Calculated Debye temperature and minimum optical phonon frequency of crystals of space group C2

For 11 crystals of space group C2, the Debye temperature and minimum optical phonon frequency were calculated with PET-OMat-S using UPET, and the results are collected in the following table.

| crystal | elastic Debye temperature (K) | min. optical phonon at Γ (cm⁻¹) |
|---|---|---|
| In2CoAuSn6 | 183.2 | 43 |
| Zn4Hg2Te4SeS | 192.3 | 23 |
| In2SeS2 | 223.9 | 48 |
| WSiGe2O8 | 260.9 | 35 |
| Pd5Pt3W4 | 327.2 | 26 |
| Si3Pb3N8 | 394.6 | 62 |
| Ge3Sn3N8 | 462.2 | 83 |
| ZrWSi2Ge2 | 462.3 | 102 |
| ZrTi2TaSi6Ge2 | 526.9 | 128 |
| ZrTi2NbSi6Ge2 | 562.4 | 139 |
| ZrTi2VSi6Ge2 | 580.4 | 138 |

Where the Debye temperature is higher, the minimum optical phonon frequency is mostly higher too. Against this trend, Pd5Pt3W4 has a higher Debye temperature than In2CoAuSn6 (327.2 K and 183.2 K), but a minimum optical phonon frequency that is lower, 26 cm⁻¹ as opposed to 43 cm⁻¹.